Crystals of space group Fm-3m: mean nearest-neighbour distance and maximum zone-centre phonon frequency without LO shift

Calculations with PBE in VASP 6.6.1 supply the mean nearest-neighbour distance and maximum zone-centre phonon frequency without LO shift of the 10 crystals of space group Fm-3m shown below.

\begin{tabular}{lrr}
\hline
crystal & mean nearest-neighbour distance (Å) & max. phonon at Γ, no LO shift (cm⁻¹) \\
\hline
Sr3In & 3.752 & 112.06 \\
Cs2LiInCl6 & 2.804 & 259.63 \\
Mg7Hf & 3.169 & 262.30 \\
K2PdCl6 & 2.603 & 328.10 \\
Cs2NaFeF6 & 2.265 & 452.57 \\
Rb2SiF6 & 2.023 & 690.73 \\
K2SiF6 & 1.992 & 697.85 \\
CaPb2TeO6 & 2.176 & 748.80 \\
Ca2ZrTiO6 & 2.137 & 858.90 \\
FeSn2H6 & 1.830 & 1540.22 \\
\hline
\end{tabular}

At the upper end of the range in mean nearest-neighbour distance stands Sr3In, with 3.752 Å. At the lower end stands FeSn2H6, with 1.830 Å. Taken as a whole, the table shows a smaller mean nearest-neighbour distance for crystals whose maximum zone-centre phonon frequency without LO shift is higher. The tendency does not hold for CaPb2TeO6 and Rb2SiF6. With a maximum zone-centre phonon frequency without LO shift of 748.80 cm⁻¹, CaPb2TeO6 lies above Rb2SiF6 at 690.73 cm⁻¹, yet the mean nearest-neighbour distance of CaPb2TeO6 is larger, with 2.176 Å against 2.023 Å.